## Crystals that contain cobalt: elastic constant C44, longitudinal speed of sound and elastic constant C33

Using PET-OMat-S in UPET, the elastic constant C44, longitudinal speed of sound and elastic constant C33 were calculated for 9 crystals that contain cobalt, and these values make up the table below.

```
crystal             C44 (GPa)  longitudinal speed of sound (km/s)  C33 (GPa)
MnFeCo2 (I-4m2)        155.31                                 5.5     190.64
FeCo8 (I4/mmm)         128.90                                 5.7     236.23
YCoAgB2 (I-4m2)         85.40                                 5.9     266.02
AlCoNi2 (R3m)           73.50                                 6.0     343.98
AlCoNi2 (R-3m)          71.68                                 6.1     357.85
Co3Ge2S2 (R-3m)         71.07                                 5.4     210.24
TiAl5Co (P4/mmm)        68.56                                 7.3     203.80
Li2FeCoAs2 (P-4m2)      24.75                                 4.6      95.14
In8Co2AgAu (P422)       11.33                                 3.1      80.96
```

Crystals with a higher elastic constant C33 tend to have a higher longitudinal speed of sound as well, although this is a general tendency and not a strict rule. One exception can be seen when comparing YCoAgB2 with TiAl5Co. Although YCoAgB2 has the higher elastic constant C33 (266.02 GPa against 203.80 GPa), its longitudinal speed of sound of 5.9 km/s is lower than that of TiAl5Co, which is 7.3 km/s.